## Calculated degree of spin polarisation near the Fermi level and mean nearest-neighbour distance for crystals that contain palladium

Below you'll find degree of spin polarisation near the Fermi level and mean nearest-neighbour distance for 14 crystals that contain palladium. These are calculated values (PBE, run in VASP).

```
crystal      structure  degree of spin polarisation (%)  mean nearest-neighbour distance (Å)
CoNiPd           P-6m2                            78.64                                 2.45
CoPd              C2/m                            78.63                                 2.54
MnCoNi3Pd3        Pmm2                            70.34                                 2.59
Co2Ni2PdPt3       Pmm2                            66.79                                 2.61
NiPd            P4/nmm                            64.15                                 2.53
MnFePdPt          Pmmm                            59.35                                 2.69
Fe3Pd2          P4/mmm                            55.82                                 2.62
CoPd2Pt             Cm                            55.05                                 2.67
MnPd         NiAs type                            47.96                                 2.71
MnCoPd3Pt3        Pmm2                            33.08                                 2.74
Mn2PdPt           Pmmm                            30.69                                 2.71
MnPd2Sb        Heusler                            17.58                                 2.80
MnFePd5Pt         Pmmm                            14.21                                 2.74
Mn2Pd            P-3m1                             4.28                                 2.69
```

Crystals with a higher degree of spin polarisation near the Fermi level mostly have a smaller mean nearest-neighbour distance, though not in every case. MnCoPd3Pt3 and Mn2Pd go against it. The degree of spin polarisation near the Fermi level of MnCoPd3Pt3 is higher than that of Mn2Pd (33.08 % and 4.28 %), but the mean nearest-neighbour distance of MnCoPd3Pt3 is larger: 2.74 Å compared with 2.69 Å. At the top end for mean nearest-neighbour distance is MnPd2Sb with 2.80 Å. At the bottom is CoNiPd with 2.45 Å.